### Computed density, bulk modulus and density of states near the Fermi level of crystals that contain gold

Below are density, bulk modulus and density of states near the Fermi level of 12 crystals that contain gold. They come from r2SCAN calculations run in the unnamed code.

| crystal | structure | density (g/cm³) | bulk modulus (GPa) | DOS within 0.2 eV of the Fermi level (states/eV per atom) |
|---|---|---|---|---|
| TiAu7Pt | Imm2 | 17.4 | 131.53 | 0.582 |
| AuPdSnSb | P3m1 | 10.4 | 99.61 | 0.379 |
| MgAuSn | P6_3mc | 8.5 | 65.09 | 0.326 |
| GaAu5P | P4/mmm | 14.4 | 119.71 | 0.324 |
| LiAu8 | I4/mmm | 17.1 | 136.38 | 0.272 |
| Ga2Au | CdI2 type | 10.4 | 69.51 | 0.332 |
| Au7Pt | Fm-3m | 19.0 | 166.67 | 0.265 |
| AuBi | NiAs type | 13.1 | 85.51 | 0.379 |
| ScAu7Pt | Imm2 | 17.1 | 152.75 | 0.404 |
| In2AuSb3 | Imm2 | 6.6 | 47.24 | 0.430 |
| NaAu2 | P6/mmm | 12.1 | 79.36 | 0.234 |
| MnAu | CsCl type | 12.6 | 121.87 | 0.409 |

As a tendency, a higher bulk modulus goes with a higher density. One exception involves AuPdSnSb and NaAu2. Of the two, AuPdSnSb has the higher bulk modulus, 99.61 GPa to 79.36 GPa. Its density, at 10.4 g/cm³, is lower than the 12.1 g/cm³ of NaAu2.